Calculated data: formation energy and band gap of 10 crystals that contain hydrogen. Method: PBEsol. Program: unnamed code.

```
crystal        structure  formation energy (eV/atom)  band gap (eV)
MgTeH2O5            C2/c                     −1.3815            2.5
CdHClO            P6_3mc                     −1.1555            2.4
LaH2F             P6/mmm                     −1.6470            2.3
La2HSeSF           P-6m2                     −2.3424            1.7
Sr4AlGa3Si4H4       P3m1                     −0.4710            0.2
ZrHf2SnH8           R-3m                     −0.3176            0.0
ZnPb2H6           I4/mmm                      0.3436            0.0
ThNi2H2           P6/mmm                     −0.4469            0.0
CdSnPbH2            P3m1                      0.2576            0.0
CsEuGa4H4           P2/m                     −0.2829            0.0
```

Band gap and formation energy tend to move in opposite directions. Where the band gap is larger, the formation energy is mostly lower. Compare MgTeH2O5 with La2HSeSF. MgTeH2O5 has the larger band gap (2.5 eV against 1.7 eV), but its formation energy is higher (−1.3815 eV/atom against −2.3424 eV/atom).